I calculated the defect formation energy, maximum shift of a host atom and outward shift of the neighbours of 12 point defects in crystals that contain antimony with PBE, using VASP 6.6.1, and the table lists the results.

| crystal | crystal structure | defect | defect formation energy (eV) | max. shift of a host atom (Å) | mean outward shift of neighbours (Å) |
|---|---|---|---|---|---|
| Bi3SbTe6 | – | Sb-on-Bi antisite (site 2 of 3), sheet, cell of 20 atoms | 0.273 | 0.09 | -0.06 |
| Mg2GaIr4Sb | R-3m | Ir vacancy (14-fold site), cell of 31 atoms | -0.489 | 0.12 | -0.04 |
| BiSbTe3 | – | Te-on-Bi antisite, sheet, cell of 35 atoms | 1.326 | 0.13 | -0.08 |
| Ga2In3Sb2P3 | R3m | In-on-Ga antisite (site 1 of 2), cell of 30 atoms | -0.008 | 0.14 | 0.13 |
| TaCoSb | half-Heusler | Sb vacancy, cell of 23 atoms | 0.785 | 0.22 | 0.05 |
| Ag5HgSbO6 | P-31c | Ag vacancy (3-fold site), cell of 25 atoms | 0.894 | 0.24 | 0.04 |
| Al3In2Sb5 | R3m | Al-on-Sb antisite (site 5 of 5), cell of 30 atoms | 1.978 | 0.25 | -0.14 |
| AlGaIn2Sb4 | P3m1 | Sb-on-Ga antisite, cell of 32 atoms | 1.281 | 0.25 | 0.22 |
| CoSb3 | Im-3 | Sb-on-Co antisite, cell of 32 atoms | 2.834 | 0.34 | 0.30 |
| Mg2CuAgSb2 | R3m | Sb-on-Ag antisite, cell of 24 atoms | 2.057 | 0.42 | 0.16 |
| ScAlSb2 | R3m | Al-on-Sb antisite (next to 3 Al and 1 Sc), cell of 28 atoms | 2.375 | 0.55 | -0.15 |
| Ga2In3Sb2As3 | R3m | Sb vacancy (next to 4 In), cell of 29 atoms | 1.358 | 0.57 | -0.31 |

In this table the maximum shift of a host atom and the outward shift of the neighbours show no clear relation. The outward shift of the neighbours ranges from -0.31 Å for the Sb vacancy in Ga2In3Sb2As3 to 0.30 Å for the Sb-on-Co antisite in CoSb3.

I treat the defects as neutral and take their energies for atoms exchanged with the pure elements.